**Calculated values of defect formation energy, maximum shift of a host atom, outward shift of the neighbours and maximum atomic spin moment for point defects in crystals that contain tellurium**

Calculations with r2SCAN+rVV10, performed in the unnamed code, yield the defect formation energy, maximum shift of a host atom, outward shift of the neighbours and maximum atomic spin moment of the 7 point defects in crystals that contain tellurium listed below.

```
crystal     crystal structure                                             defect  defect formation energy (eV)  max. shift of a host atom (Å)  mean outward shift of neighbours (Å)  max. spin moment of an atom (μB)
W2Mo2TeSe7                 Cm  Mo-on-Se antisite (site 1 of 7), cell of 24 atoms                          5.09                            0.2                                −0.072                               1.7
W3MoTe4Se4                 Pm         Te vacancy (site 2 of 4), cell of 23 atoms                          2.93                            0.1                                −0.064                               0.0
FeTe                   P4/nmm                Fe-on-Te antisite, cell of 32 atoms                          2.41                            0.3                                 0.073                               3.2
MoTe2                     R3m                       Mo vacancy, cell of 35 atoms                          3.76                            0.3                                −0.157                               0.4
MgMnTeO6                 P312                        O vacancy, cell of 26 atoms                          3.25                            0.2                                 0.053                               2.8
V2Mo2Te7Se               P3m1         Mo vacancy (site 1 of 2), cell of 35 atoms                          3.78                            0.1                                −0.084                               1.2
Mo2TeS3                  P3m1                Mo-on-Te antisite, cell of 24 atoms                          3.51                            0.1                                −0.050                               1.6
```

With respect to the maximum atomic spin moment, the extremes are the Fe-on-Te antisite in FeTe at 3.2 μB and the Te vacancy in W3MoTe4Se4 at 0.0 μB. The outward shift of the neighbours and the maximum atomic spin moment tend to rise together across the table. An exception is the Te vacancy in W3MoTe4Se4 compared with the Mo vacancy in V2Mo2Te7Se. Although the Te vacancy in W3MoTe4Se4 has the larger outward shift of the neighbours, −0.064 Å against −0.084 Å, its maximum atomic spin moment of 0.0 μB is smaller than the 1.2 μB of the Mo vacancy in V2Mo2Te7Se. Each defect is neutral, and its energy is computed for atoms exchanged with the pure elements.